**Gap between filled and empty levels and maximum atomic spin moment across point defects in crystals that contain iodine**

This table holds calculated values of the gap between filled and empty levels and maximum atomic spin moment for 7 point defects in crystals that contain iodine. The calculations were done in Quantum ESPRESSO 7.5 at the PBE level.

| crystal | crystal structure | defect | gap between filled and empty levels (eV) | max. spin moment of an atom (μB) |
|---|---|---|---|---|
| LiIO3 | P6_3 | I vacancy, cell of 29 atoms | 1.15 | 0.3 |
| SrI2 | Pnma | I vacancy (3-fold site), cell of 23 atoms | 0.30 | 0.1 |
| BaIF | P4/nmm | Te-doped, cell of 24 atoms | 0.23 | 0.6 |
| CdI2 | – | Ga-doped, sheet, cell of 36 atoms | 0.18 | 0.3 |
| LiI | NiAs type | Te-doped, cell of 48 atoms | 0.00 | 0.4 |
| Li4IN | R-3m | 25% Ni | 0.00 | 0.7 |
| Cs2MnNiI6 | P-3m1 | I vacancy, cell of 29 atoms | 0.00 | 4.3 |

Crystals with a larger gap between filled and empty levels mostly have a smaller maximum atomic spin moment, although this is a tendency rather than a strict rule. Not every pair follows this. Although the I vacancy in LiIO3 has a larger gap between filled and empty levels than the I vacancy in SrI2 (1.15 eV against 0.30 eV), its maximum atomic spin moment is larger (0.3 μB against 0.1 μB).